## Computed density, band gap and volume per atom across crystals that contain chlorine

We calculate density, band gap and volume per atom for 9 crystals that contain chlorine with PBE, using VASP, and list them below. Unlike the other values, the mean atomic mass follows directly from the formula.

| crystal | structure | density (g/cm³) | mean atomic mass (u) | band gap (eV) | volume per atom (Å³) |
|---|---|---|---|---|---|
| CaCl2 | fluorite | 2.40 | 36.99 | 4.885 | 25.61 |
| Mg4As2BrCl | P2/m | 3.31 | 45.30 | 0.678 | 22.70 |
| Ca2SnPCl3 | P4/mmm | 2.90 | 48.03 | 0.000 | 27.47 |
| K2MoBr3Cl3 | R3m | 3.11 | 57.80 | 0.000 | 30.84 |
| CaCdAsCl | P-6m2 | 3.71 | 65.72 | 0.000 | 29.40 |
| ZrPtP2Cl2 | P2/m | 5.51 | 69.86 | 0.000 | 21.06 |
| LaBi2ClO4 | P4/mmm | 7.41 | 82.04 | 1.292 | 18.40 |
| Ag2BrCl | R-3m | 5.86 | 82.77 | 0.756 | 23.44 |
| Tl2PdCl4 | P4/mmm | 4.79 | 93.85 | 1.102 | 32.52 |

In this set, volumes per atom do not follow band gaps in any clear way. PBE usually gives volumes slightly larger than measured ones, and so densities slightly too low.